# Calculated effective hole mass and minimum direct gap for crystals of space group C2/m

The table lists effective hole mass and minimum direct gap for 14 crystals of space group C2/m. All values were calculated with r2SCAN in VASP 6.6.1.

\begin{tabular}{lrr}
\hline
crystal & hole mass (mₑ) & minimum direct gap (eV) \\
\hline
Bi4PIO4 & 0.7 & 0.7 \\
Sc5Al3N8 & 0.4 & 0.9 \\
Mg3Te2Se & 0.4 & 1.1 \\
K4AgAuBi2 & 1.3 & 1.4 \\
Cd2Pb3Se5 & 0.2 & 1.5 \\
YInN2 & 0.6 & 1.8 \\
Ge3SnO8 & 1.4 & 2.0 \\
Li2ScBiS4 & 0.7 & 2.1 \\
Pb2TeO5 & 1.5 & 2.2 \\
HfTi2SiO8 & 2.3 & 2.3 \\
HfWO5 & 2.2 & 2.5 \\
Ti4Pb2O9F2 & 2.1 & 3.0 \\
Mg2Sb2O7 & 4.2 & 3.2 \\
HfTiO4 & 3.3 & 3.8 \\
\hline
\end{tabular}

As a rule, the minimum direct gap is larger in crystals whose effective hole mass is larger. The tendency does not hold for every pair. For Bi4PIO4, the effective hole mass is larger than for Cd2Pb3Se5 (0.7 mₑ and 0.2 mₑ), but the minimum direct gap is smaller (0.7 eV and 1.5 eV).

Calculations of this kind do not establish that a crystal can be made. Some of the crystals here exist only on paper.